### Maximum atomic spin moment and formation energy computed for crystals of space group R32

Values of maximum atomic spin moment and formation energy for 8 crystals of space group R32 follow. They were calculated with PBE in VASP 6.6.1. The mean atomic mass requires no calculation, only the formula.

<table>
<tr><th>crystal</th><th>max. spin moment of an atom (μB)</th><th>mean atomic mass (u)</th><th>formation energy (eV/atom)</th></tr>
<tr><td>Mn2W3C</td><td>2.48</td><td>112</td><td>0.046</td></tr>
<tr><td>SrZrFe2O6</td><td>3.71</td><td>39</td><td>−2.123</td></tr>
<tr><td>SrZrTi2O6</td><td>0.69</td><td>37</td><td>−2.934</td></tr>
<tr><td>LuAl9Ni3</td><td>0.00</td><td>46</td><td>−0.511</td></tr>
<tr><td>TiAl2BiO6</td><td>0.92</td><td>41</td><td>−2.319</td></tr>
<tr><td>Nb3V3Ga2</td><td>0.23</td><td>71</td><td>−0.151</td></tr>
<tr><td>Zr3Mn3Bi2</td><td>2.73</td><td>107</td><td>0.086</td></tr>
<tr><td>ScAl9Co3</td><td>0.00</td><td>36</td><td>−0.440</td></tr>
</table>

On the whole, the mean atomic mass is higher where the formation energy is higher. ScAl9Co3 is an exception: its formation energy is higher than that of TiAl2BiO6 (−0.440 eV/atom against −2.319 eV/atom), yet its mean atomic mass is lower (36 u against 41 u).